Listed below are the volume per atom and minimum direct gap of 9 crystals that contain arsenic. The numbers come from calculations with N12 as the method and VASP as the code. Unlike the other columns, the mean atomic mass needs no calculation. It is fixed by the chemical formula.

| crystal | structure | volume per atom (Å³) | minimum direct gap (eV) | mean atomic mass (u) |
|---|---|---|---|---|
| BaMg2As2 | P-3m1 | 26.07 | 1.316 | 67.16 |
| Al3BiAs2 | Imm2 | 25.07 | 0.621 | 73.30 |
| Zn2Sn2As3P | C2 | 24.25 | 0.234 | 77.99 |
| Al3SbAs2 | Imm2 | 24.24 | 1.102 | 58.76 |
| MgGeAs2 | I-42d | 24.22 | 0.765 | 61.69 |
| GaAs | zinc blende | 22.53 | 0.482 | 72.32 |
| GaAs | wurtzite | 22.50 | 0.494 | 72.32 |
| ZnGeAs2 | I-42d | 22.34 | 0.215 | 71.96 |
| Zn2Si2As3P | C2 | 20.35 | 1.256 | 55.33 |

No crystal here exceeds BaMg2As2 in minimum direct gap, which reaches 1.316 eV, and none falls below ZnGeAs2, which comes to 0.215 eV. Crystals with a larger minimum direct gap tend to have a lower mean atomic mass. Al3BiAs2 and ZnGeAs2 go against this tendency: Al3BiAs2 has the larger minimum direct gap (0.621 eV against 0.215 eV), yet its mean atomic mass is higher, 73.30 u against 71.96 u.